Data on density of states near the Fermi level, degree of spin polarisation near the Fermi level and Fermi velocity for crystals of two elements

Listed below are 7 crystals of two elements with their density of states near the Fermi level, degree of spin polarisation near the Fermi level and Fermi velocity, as obtained from OFR2 calculations in VASP 6.6.1.

```
crystal             DOS within 0.2 eV of the Fermi level (states/eV per atom)  degree of spin polarisation (%)  mean Fermi velocity (×10⁵ m/s)
FeNi (P4/mmm)                                                            0.59                             42.8                           5.037
Fe3Sn (Cu3Au type)                                                       0.66                              9.2                           3.464
MnNi (CsCl type)                                                         0.72                             57.9                           3.302
VRh (CsCl type)                                                          1.27                             66.1                           3.225
Fe3Pt (Cu3Au type)                                                       1.07                             64.4                           3.097
VAu3 (Cu3Au type)                                                        0.84                             44.3                           3.073
TiN (WC type)                                                            0.52                             43.0                           2.895
```

The table shows a tendency for the density of states near the Fermi level to be higher in crystals whose degree of spin polarisation near the Fermi level is higher. Against the trend, TiN, although its degree of spin polarisation near the Fermi level (43.0 %) is higher than that of Fe3Sn (9.2 %), has a density of states near the Fermi level of 0.52 states/eV per atom, which is lower than the 0.66 states/eV per atom of Fe3Sn. Of all entries, VRh has the highest degree of spin polarisation near the Fermi level, 66.1 %, and Fe3Sn the lowest degree of spin polarisation near the Fermi level, 9.2 %.